# The band gap, electron affinity and ionisation energy of films that contain silicon

The table below lists the band gap, electron affinity and ionisation energy of 10 films that contain silicon, as calculated with HSE06@PBE in GPAW. Relaxation of the crystal structures had been carried out beforehand with PBEsol.

| crystal | crystal structure | film | band gap (eV) | electron affinity (eV) | ionisation energy (eV) |
|---|---|---|---|---|---|
| SiC(10-10) | wurtzite | 10.7 Å, H-capped | 3.7 | 1.829 | 5.5 |
| GeSiC2(11-20) | R3m | 6.3 Å, H-capped | 3.5 | 1.970 | 5.5 |
| HfSiC2(11-20) | R3m | 6.6 Å | 1.6 | 2.577 | 4.2 |
| SiO2(100) | P2_1 | 8.7 Å | 7.0 | 2.590 | 9.6 |
| Si5Ge(11-20) | P3m1 | 3.9 Å, H-capped | 2.8 | 2.642 | 5.5 |
| MgSiN2(11-20) | P3m1 | 6.2 Å | 3.2 | 2.675 | 5.9 |
| Si3Ge(11-20) | R3m | 5.8 Å, H-capped | 2.1 | 3.022 | 5.2 |
| SiSn(110) | zinc blende | 10.6 Å, H-capped | 1.6 | 3.191 | 4.8 |
| SiGe(110) | zinc blende | 17.6 Å, H-capped | 1.4 | 3.329 | 4.7 |
| Si2Sn(010) | Imm2 | 18.4 Å, H-capped | 1.0 | 3.668 | 4.7 |

The band gap and the ionisation energy generally rose together: a larger band gap mostly went with a higher ionisation energy. This tendency did not hold for SiC(10-10) and MgSiN2(11-20). Although SiC(10-10) had the larger band gap (3.7 eV against 3.2 eV), its ionisation energy of 5.5 eV was lower than the 5.9 eV of MgSiN2(11-20).